### Crystals of three elements: refractive index, formation energy, maximum zone-centre phonon frequency without LO shift and static permittivity

The table lists the refractive index, formation energy, maximum zone-centre phonon frequency without LO shift and static permittivity of 6 crystals of three elements, calculated with PBE+D3(BJ) in VASP 6.6.1.

| crystal | structure | long-wavelength refractive index | formation energy (eV/atom) | max. phonon at Γ, no LO shift (cm⁻¹) | static relative permittivity |
|---|---|---|---|---|---|
| KNbCl6 | F-43m | 1.836 | -1.57 | 361.89 | 7.1 |
| ZnSnS2 | Cm | 3.235 | -0.55 | 304.89 | 20.1 |
| MgCdCl4 | C2/m | 1.785 | -1.58 | 296.67 | 6.3 |
| InAgCl4 | C2/m | 1.899 | -0.96 | 280.20 | 7.2 |
| ZrSn2S6 | P-3m1 | 2.938 | -0.91 | 355.25 | 22.1 |
| AlPS4 | P-42c | 2.156 | -0.66 | 582.85 | 6.2 |

ZnSnS2 has the highest formation energy in the table, -0.55 eV/atom, and MgCdCl4 has the lowest, -1.58 eV/atom. The formation energy and the refractive index tend to rise together: a higher formation energy usually goes with a higher refractive index. AlPS4 and ZrSn2S6 break the pattern. The formation energy is -0.66 eV/atom for AlPS4 and -0.91 eV/atom for ZrSn2S6, yet the refractive index of AlPS4, 2.156, is lower than the 2.938 of ZrSn2S6. The 3 crystals that contain sulfur have a mean formation energy of -0.71 eV/atom, while the others have one of -1.37 eV/atom.